Volume per atom and formation energy of crystals of space group Imm2

For 10 crystals of space group Imm2, the table reports the volume per atom and formation energy. These are calculated values: VASP 6.6.1 was used with PBEsol throughout. The mean atomic mass depends only on the formula and is listed for reference, not as a calculated result.

```
crystal        volume per atom (Å³)  formation energy (eV/atom)  mean atomic mass (u)
Ti3Nb2C2N3                    10.04                      -1.335                  39.5
SrCaCu3O5                     11.69                      -1.541                  39.8
Zn3SnO4                       13.25                      -1.242                  47.4
ScTaNb2Mn2                    15.87                      -0.024                  86.9
In5Ni6Pd                      16.33                      -0.169                  86.1
Cd2WC2                        18.37                       1.047                  86.5
Zn7SeS6                       19.66                      -0.790                  52.1
Ga5Sb3P2                      24.81                      -0.186                  77.6
Pb5Te2Se2S                    29.86                      -0.446                 148.1
CdHgPb6Te6Se2                 31.66                      -0.331                 155.0
```

Looking at the volume per atom and the mean atomic mass side by side, the two tend to rise together. Zn7SeS6 and ScTaNb2Mn2 go against this tendency. The volume per atom of Zn7SeS6 (19.66 Å³) is larger than that of ScTaNb2Mn2 (15.87 Å³), yet its mean atomic mass (52.1 u) is lower than the mean atomic mass of ScTaNb2Mn2 (86.9 u). The mean volume per atom is 27.06 Å³ for the 3 crystals that contain selenium and 15.77 Å³ for all the others.